Below are the distance to the site's neighbours and change in volume per atom of 15 point defects in crystals that contain tin. None of these values is measured: each was calculated with PET-OMAD-S, using UPET.

| crystal | crystal structure | defect | mean distance to neighbours (Å) | change in volume (%) |
|---|---|---|---|---|
| Si4SnC5 | P3m1 | P-doped, cell of 40 atoms | 2.17 | 2.905 |
| Si2Ge2SnC | Cm | 25% Bi | 2.35 | 1.506 |
| Si4Sn | C2/m | 25% Bi | 2.69 | 1.312 |
| CuPd2Sn | Pmmm | 12.5% Au | 2.83 | 1.259 |
| Ge5Sn3 | Pmc2_1 | 5% As | 2.61 | 0.604 |
| Sn4Pb2Te3Se3 | P2/m | Bi-doped, cell of 24 atoms | 3.05 | 0.568 |
| Si4Sn3 | R3m | 4.17% Al | 2.55 | 0.479 |
| SiGe4Sn3 | P-43m | Sb-doped, cell of 32 atoms | 2.68 | 0.456 |
| GeSn | wurtzite | As-doped, cell of 36 atoms | 2.70 | 0.415 |
| Zr2SnC | P6_3/mmc | 6.25% Sc | 2.30 | 0.035 |
| Si5SnC6 | P3m1 | Sb-doped, cell of 48 atoms | 2.07 | −0.090 |
| Li3Ag3Sn2 | Pmmm | 8.33% Zn | 2.87 | −1.010 |
| AuSn | NiAs type | 6.25% Al | 2.71 | −1.232 |
| SiGeSn2 | P3m1 | 25% In | 2.76 | −1.257 |
| NbSnS2 | P6_3/mmc | 25% O | 2.19 | −9.079 |

In this table there is no clear relation between the distance to the site's neighbours and the change in volume per atom. At the top of the range for change in volume per atom is P-doped Si4SnC5, with 2.905 %. At the bottom is NbSnS2 with 25% O, with −9.079 %.